## Crystals of three elements: minimum optical phonon frequency, basal-plane lattice thermal conductivity at 300 K and density

This table covers 10 crystals of three elements. The columns give minimum optical phonon frequency, basal-plane lattice thermal conductivity at 300 K and density, calculated with r2SCAN in VASP.

```
crystal	structure	min. optical phonon at Γ (cm⁻¹)	basal-plane lattice thermal conductivity at 300 K (W/(m K))	density (g/cm³)
GaAlN2	P-4m2	258.7	162	4.7
GaAlN2	I-42d	218.0	96	4.7
Mg3BN3	P4/mmm	152.9	19	2.8
GaAlP2	P-4m2	133.7	57	3.2
NbGaO4	I-4m2	124.9	10	5.2
Ca2MgTe3	P-3m1	64.9	3	4.4
RbMgSb	P4/nmm	63.5	4	3.7
Al3InSb4	I-42m	60.0	22	4.6
BaPdTe	I4_1md	47.6	2	6.9
Cd3TeS2	I-4m2	38.3	6	5.1
```

GaAlN2 (P-4m2) has the highest basal-plane lattice thermal conductivity at 300 K in the table, 162 W/(m K). The lowest basal-plane lattice thermal conductivity at 300 K belongs to BaPdTe, with 2 W/(m K). A higher minimum optical phonon frequency mostly goes with a higher basal-plane lattice thermal conductivity at 300 K. NbGaO4 and Al3InSb4 break the trend. The minimum optical phonon frequency is higher for NbGaO4 (124.9 cm⁻¹) than for Al3InSb4 (60.0 cm⁻¹). The basal-plane lattice thermal conductivity at 300 K is lower for NbGaO4 (10 W/(m K)) than for Al3InSb4 (22 W/(m K)). For the 3 crystals that contain nitrogen, the basal-plane lattice thermal conductivity at 300 K averages 92 W/(m K). For the remaining crystals it averages 15 W/(m K).